Computed formation energy, density of states near the Fermi level and volume per atom for crystals that contain iron

I've put the formation energy, density of states near the Fermi level and volume per atom of 10 crystals that contain iron into the table below. The figures come from PBEsol calculations run in VASP 6.6.1.

| crystal | formation energy (eV/atom) | DOS within 0.2 eV of the Fermi level (states/eV per atom) | volume per atom (Å³) |
|---|---|---|---|
| Sr2FeMoS6 (Fm-3m) | -0.942 | 0.73 | 20.198 |
| Fe2Pt2SnSb (R3m) | -0.089 | 1.29 | 18.691 |
| InFeMo (I4mm) | 0.165 | 0.86 | 15.257 |
| FeRuSi4 (R-3m) | -0.366 | 0.55 | 13.683 |
| FeCoPd2 (Heusler) | 0.151 | 1.57 | 13.139 |
| HfFeCoNi (P4mm) | -0.161 | 0.96 | 13.017 |
| V6FeAu (Pm-3) | -0.136 | 1.00 | 13.002 |
| FeCo2Pt (P2/m) | -0.034 | 0.92 | 12.015 |
| LaFeRu2O6 (R3) | -1.604 | 0.53 | 11.297 |
| FeNi2 (Pmmm) | -0.041 | 1.02 | 10.649 |

The volume per atom is largest for Sr2FeMoS6, at 20.198 Å³, and smallest for FeNi2, at 10.649 Å³. There is no obvious link between the volume per atom and the density of states near the Fermi level here. Although FeCoPd2 and HfFeCoNi share nearly the same volume per atom, 13.139 Å³ against 13.017 Å³, the density of states near the Fermi level of FeCoPd2 is 1.57 states/eV per atom and that of HfFeCoNi is 0.96 states/eV per atom, a clear difference.

It is worth keeping in mind that some of these crystals exist only on paper, and calculations of this sort don't reveal which can be made.